Each row below is one of 6 crystals of space group P-4m2, with its elastic constant C11, Young's modulus and elastic constant C12 as calculated by SIESTA using AM05.

| crystal | C11 (GPa) | Young's modulus (GPa) | C12 (GPa) |
|---|---|---|---|
| GaBP2 | 234 | 203 | 32.85 |
| Si3Ge | 169 | 142 | 28.44 |
| Al4AsP3 | 148 | 113 | 32.07 |
| Hg2SeS | 84 | 32 | 45.83 |
| NaLiHgTe2 | 51 | 29 | 21.89 |
| Rb3K3Ag2O2 | 36 | 28 | 7.87 |

If you rank the rows by elastic constant C11, you get precisely the ranking by Young's modulus. At the upper end of the elastic constant C11 range is GaBP2, with 234 GPa. At the lower end is Rb3K3Ag2O2, with 36 GPa.